### Calculated effective hole mass and maximum zone-centre phonon frequency without LO shift of crystals of two elements

Calculations with VASP 6.6.1 at the PBEsol level have now been completed for 6 crystals of two elements, and the table gives their effective hole mass and maximum zone-centre phonon frequency without LO shift. Only the mean atomic mass does not come from the calculations, since it follows directly from the formula.

| crystal | structure | hole mass (mₑ) | mean atomic mass (u) | max. phonon at Γ, no LO shift (cm⁻¹) |
|---|---|---|---|---|
| HgF2 | fluorite | 2.5 | 79.53 | 239 |
| CaBr2 | Pnnm | 0.9 | 66.63 | 212 |
| SiS2 | P4_12_12 | 0.7 | 30.74 | 577 |
| CuBr | zinc blende | 0.4 | 71.72 | 144 |
| SnC | P3m1 | 0.2 | 65.36 | 647 |
| Si3Ge | P2/m | 0.2 | 39.22 | 495 |

At 647 cm⁻¹, the maximum zone-centre phonon frequency without LO shift of SnC is the highest in the set, while CuBr comes lowest with 144 cm⁻¹. In general, the mean atomic mass is lower where the maximum zone-centre phonon frequency without LO shift is higher, with some exceptions. For HgF2 and CaBr2, things go the other way: HgF2 leads in maximum zone-centre phonon frequency without LO shift with 239 cm⁻¹ against 212 cm⁻¹, but its mean atomic mass is higher, at 79.53 u compared with 66.63 u.